# Young's modulus and transverse speed of sound of crystals of two elements

We calculated the Young's modulus and transverse speed of sound of 7 crystals of two elements. The method was r2SCAN. The program was the unnamed code. The results are collected in the table below. The column with the mean atomic mass needs no calculation. You can get it from the formula alone.

| crystal | Young's modulus (GPa) | transverse speed of sound (km/s) | mean atomic mass (u) |
|---|---|---|---|
| CuCl (zinc blende) | 26 | 1.47 | 49.5 |
| Cu3N (ReO3 type) | 112 | 2.56 | 51.2 |
| MoO3 (Cmcm) | 129 | 3.45 | 36.0 |
| Zr5Sn3 (P6_3/mcm) | 152 | 2.84 | 101.5 |
| AlRh (P3m1) | 181 | 3.03 | 64.9 |
| NbIr (P4/mmm) | 292 | 2.72 | 142.6 |
| OsO3 (ReO3 type) | 329 | 4.09 | 59.6 |

The transverse speed of sound is highest for OsO3. Its value is 4.09 km/s. The transverse speed of sound is lowest for CuCl. Its value is 1.47 km/s. The Young's modulus and the transverse speed of sound tend to move together. Where the Young's modulus is higher, the transverse speed of sound is usually higher too. A few crystals may not follow this. Here is one exception. The Young's modulus of NbIr is 292 GPa, and that of MoO3 is 129 GPa. So NbIr has the higher Young's modulus. But the transverse speed of sound of NbIr is lower: 2.72 km/s, compared with 3.45 km/s for MoO3.